We calculated the elastic constant C44, maximum zone-centre phonon frequency without LO shift and minimum optical phonon frequency of 6 crystals that contain fluorine with PBE+D3(BJ), using SIESTA 5.4.2, and list them in the table.

| crystal | structure | C44 (GPa) | max. phonon at Γ, no LO shift (cm⁻¹) | min. optical phonon at Γ (cm⁻¹) |
|---|---|---|---|---|
| KAgSnF6 | F-43m | 1.9 | 512.3 | -84 |
| KAgSiF6 | F-43m | 8.8 | 686.8 | -57 |
| KAgGeF6 | F-43m | 5.1 | 544.6 | -51 |
| BaLiTeF | P4/nmm | 34.2 | 396.3 | 75 |
| CaPbF4 | R-3m | 34.5 | 313.1 | 86 |
| K2MgH2F2 | I4/mmm | 15.6 | 1101.8 | 111 |

Of the crystals in the table, CaPbF4 has the highest elastic constant C44, at 34.5 GPa, while KAgSnF6 has the lowest, at 1.9 GPa. On the whole, the elastic constant C44 is higher where the minimum optical phonon frequency is higher, although the rule is not strict. Not every pair fits, however. Compared with KAgSiF6, KAgGeF6 has the higher minimum optical phonon frequency, -51 cm⁻¹ against -57 cm⁻¹, and still its elastic constant C44 of 5.1 GPa is lower than the 8.8 GPa of KAgSiF6. When reading the phonon frequencies below, treat each negative number as an imaginary frequency. Its presence means that the structure is not stable in this form. Calculations like these cannot confirm that every one of these crystals is obtainable, and a number of them exist only on paper.